**The effective electron mass and band gap of crystals with the antifluorite structure**

This table gives the effective electron mass and band gap for 6 crystals with the antifluorite structure. The values come from calculations with PBE, done in Elk. The geometry of each crystal was relaxed beforehand, using PBEsol.

| crystal | electron mass (mₑ) | band gap (eV) |
|---|---|---|
| Na2Te | 0.216 | 2.114 |
| Rb2Te | 0.301 | 1.990 |
| K2Te | 0.301 | 2.287 |
| Li2Te | 0.354 | 2.466 |
| Li2Se | 0.374 | 2.954 |
| Li2S | 0.400 | 3.373 |

The band gap ranges from 1.990 eV for Rb2Te to 3.373 eV for Li2S. The table shows a link between the two properties. A larger effective electron mass mostly comes with a larger band gap. Rb2Te and Na2Te go against this tendency. The effective electron mass of Rb2Te is larger, 0.301 mₑ against 0.216 mₑ. Yet its band gap is smaller, 1.990 eV against 2.114 eV. Among the crystals, 3 contain lithium. Their mean band gap is 2.931 eV, against 2.130 eV for the rest. Consider Li2S 3.373 eV, Li2Se 2.954 eV, Li2Te 2.466 eV. Only one element changes, going down its group. The band gap drops each time.